For each of 7 crystals of two elements, the table gives Debye temperature, volume per atom and elastic constant C33. The values come from calculations with r2SCAN, carried out in the unnamed code.

```
crystal           elastic Debye temperature (K)  volume per atom (Å³)  C33 (GPa)
SnSe (P4_2/mmc)                             123                 30.21     135.06
SiSn (NiAs type)                            262                 22.50     120.37
Si3Ge (P-4m2)                               550                 20.72     157.86
WSi2 (P6_422)                               566                 13.34     448.55
NbN (WC type)                               783                 10.86     808.64
TiB (I4_1/amd)                              986                 10.56     450.55
SiC4 (R-3m)                                1534                  7.58     853.80
```

Across the table, the elastic constant C33 ranges from 120.37 GPa for SiSn to 853.80 GPa for SiC4. Where the elastic constant C33 is higher, the volume per atom is mostly smaller. The tendency does not hold in every case. Compare SnSe and SiSn: the former has the higher elastic constant C33 (135.06 GPa against 120.37 GPa), but its volume per atom is larger (30.21 Å³ against 22.50 Å³).